Here we summarize LDA calculations in SIESTA of the density of states near the Fermi level and maximum atomic spin moment for 6 crystals that contain oxygen. The column with the mean atomic mass needs no calculation, since it follows from the formula.

| crystal | structure | mean atomic mass (u) | DOS within 0.2 eV of the Fermi level (states/eV per atom) | max. spin moment of an atom (μB) |
|---|---|---|---|---|
| BiFeO3 | cubic perovskite | 62.6 | 0.547 | 2.3 |
| CdCuSn2O6 | R3 | 50.9 | 0.599 | 0.0 |
| CoRuSb2O6 | P4mm | 50.0 | 0.500 | 0.0 |
| Sr2RhO4 | I4/mmm | 48.9 | 0.622 | 0.0 |
| MgCu3O4 | P4/mmm | 34.9 | 0.682 | 0.1 |
| MgCoO2 | R-3m | 28.8 | 0.674 | 2.5 |

In general, crystals with a higher mean atomic mass have a lower density of states near the Fermi level, although the relation is only approximate. The trend does not hold for BiFeO3 and CoRuSb2O6. With 62.6 u against 50.0 u, BiFeO3 has the higher mean atomic mass, and still its density of states near the Fermi level, at 0.547 states/eV per atom, is higher than that of CoRuSb2O6, at 0.500 states/eV per atom. The density of states near the Fermi level spans from 0.500 states/eV per atom for CoRuSb2O6 to 0.682 states/eV per atom for MgCu3O4.